Calculations with LAK in VASP gave the ionisation energy, minimum direct gap and electron affinity of 11 films with (001) faces, which are collected in the table. The structures used were those relaxed previously with PBEsol, a separate method.

```
crystal	crystal structure	film	ionisation energy (eV)	minimum direct gap (eV)	electron affinity (eV)
AgO(001)	I4_1/a	11.5 Å	6.069	0.49	5.6
CdS(001)	rock salt	8.1 Å	5.315	2.23	4.6
SiGeO4(001)	P2_1/c	9.4 Å	7.609	3.47	4.1
YInN2(001)	I4_1/amd	7.0 Å	3.885	0.44	3.7
LiNbO3(001)	C2/c	19.6 Å	6.569	3.04	3.5
AlGaCu2O4(001)	Pnnm	7.3 Å	4.728	1.25	3.5
ScInN2(001)	I4_1/amd	4.5 Å	3.891	1.03	3.5
PbS(001)	rock salt	8.8 Å	4.551	1.39	3.2
CsSbO2(001)	C2/c	9.4 Å	4.551	2.78	1.8
RbCl(001)	rock salt	19.6 Å	6.453	5.41	1.0
LiCl(001)	rock salt	7.7 Å	7.487	6.77	0.8
```

The data show that a higher ionisation energy is usually found alongside a larger minimum direct gap. An exception is found in CsSbO2(001) and AgO(001): the minimum direct gap of CsSbO2(001) is larger (2.78 eV against 0.49 eV), but its ionisation energy of 4.551 eV is lower than the 6.069 eV of AgO(001). Of all entries, LiCl(001) has the largest minimum direct gap (6.77 eV) and YInN2(001) the smallest (0.44 eV).